## Point defects in crystals that contain tin and their change in volume per atom, distance to the site's neighbours and substitution energy

Each of the 7 point defects in crystals that contain tin below appears with its change in volume per atom, distance to the site's neighbours and substitution energy, computed with PBE in the unnamed code.

| crystal | crystal structure | defect | change in volume (%) | mean distance to neighbours (Å) | substitution energy (eV) |
|---|---|---|---|---|---|
| InAg6Sn | Pmm2 | Mg-doped, cell of 32 atoms | -1.23 | 3.0270 | -0.7 |
| Si2GeSn | R3m | Mg-doped, cell of 28 atoms | -1.58 | 2.5623 | 0.4 |
| Ge7Sn | Amm2 | Al-doped, cell of 32 atoms | -1.50 | 2.4768 | 0.0 |
| Si3GeSn2C4 | P3m1 | P-doped, cell of 40 atoms | 2.83 | 2.4352 | -0.7 |
| HfSnO4 | I4_1/amd | Sb-doped, cell of 24 atoms | 1.41 | 2.3103 | 7.3 |
| Zn2GeSnO6 | R3 | F-doped, cell of 40 atoms | 2.18 | 2.2671 | -0.1 |
| Si3SnO8 | Immm | Ag-doped, cell of 48 atoms | 3.12 | 2.0496 | 9.4 |

Among these crystals, the largest change in volume per atom belongs to Ag-doped Si3SnO8, at 3.12 %, and the smallest to Mg-doped Si2GeSn, at -1.58 %. In general, a larger distance to the site's neighbours goes with a smaller change in volume per atom in this table, though not in every case. For Mg-doped InAg6Sn and Mg-doped Si2GeSn, the tendency is reversed. Although Mg-doped InAg6Sn has the larger distance to the site's neighbours (3.0270 Å against 2.5623 Å), its change in volume per atom of -1.23 % is larger than that of Mg-doped Si2GeSn, -1.58 %. The 3 crystals that contain oxygen have a mean change in volume per atom of 2.24 %, while the others average -0.37 %. Defect energies refer to neutral defects, with atoms exchanged with the pure elements.